Calculated values of defect formation energy and maximum shift of a host atom for 13 point defects in crystals that contain arsenic are given below. All runs used PBEsol in VASP.

| crystal | crystal structure | defect | defect formation energy (eV) | max. shift of a host atom (Å) |
|---|---|---|---|---|
| Ga7SbAs5P | R3m | Sb interstitial, cell of 43 atoms | 3.12 | 2.22 |
| LaAsTe | Pnma | La interstitial, cell of 25 atoms | 2.02 | 1.88 |
| MgSiAs2 | I-42d | Mg vacancy, cell of 31 atoms | 3.12 | 0.25 |
| SrCu2As2 | I4/mmm | As-on-Cu antisite, cell of 25 atoms | 1.44 | 0.23 |
| CoAs2 | P2_1/c | Co vacancy, cell of 35 atoms | 3.03 | 0.17 |
| Al2SbAs | P-4m2 | Sb-on-As antisite, cell of 32 atoms | 0.57 | 0.15 |
| AlIn4Sb3As2 | R3m | Sb-on-As antisite (next to 3 Al and 1 In), cell of 30 atoms | 0.12 | 0.15 |
| Al3In2Sb3As2 | Cm | As-on-In antisite (next to 4 Sb), cell of 30 atoms | 1.09 | 0.14 |
| Ti4As3 | I-43d | As vacancy, cell of 27 atoms | 2.97 | 0.13 |
| In7As2P5 | Imm2 | P-on-As antisite, cell of 28 atoms | -0.03 | 0.08 |
| AlGa3AsP3 | R3m | P-on-As antisite, cell of 32 atoms | -0.25 | 0.07 |
| Cd2SiGeAs4 | I-4 | As-on-Cd antisite (site 1 of 2), cell of 32 atoms | 1.73 | 0.05 |
| AlGa6As7 | R3m | Al-on-Ga antisite (site 1 of 6), cell of 42 atoms | -0.21 | 0.00 |

The largest maximum shift of a host atom in the table was found for the Sb interstitial in Ga7SbAs5P, at 2.22 Å. The smallest maximum shift of a host atom was that of the Al-on-Ga antisite in AlGa6As7, at 0.00 Å. Crystals with a higher defect formation energy mostly had a larger maximum shift of a host atom as well. One case ran the other way: the As-on-Cd antisite in Cd2SiGeAs4, with the higher defect formation energy (1.73 eV against 0.12 eV for the Sb-on-As antisite in AlIn4Sb3As2), had a maximum shift of a host atom of 0.05 Å, smaller than the 0.15 Å of the Sb-on-As antisite in AlIn4Sb3As2. The defects were neutral. Their energies were taken with atoms exchanged with the pure elements.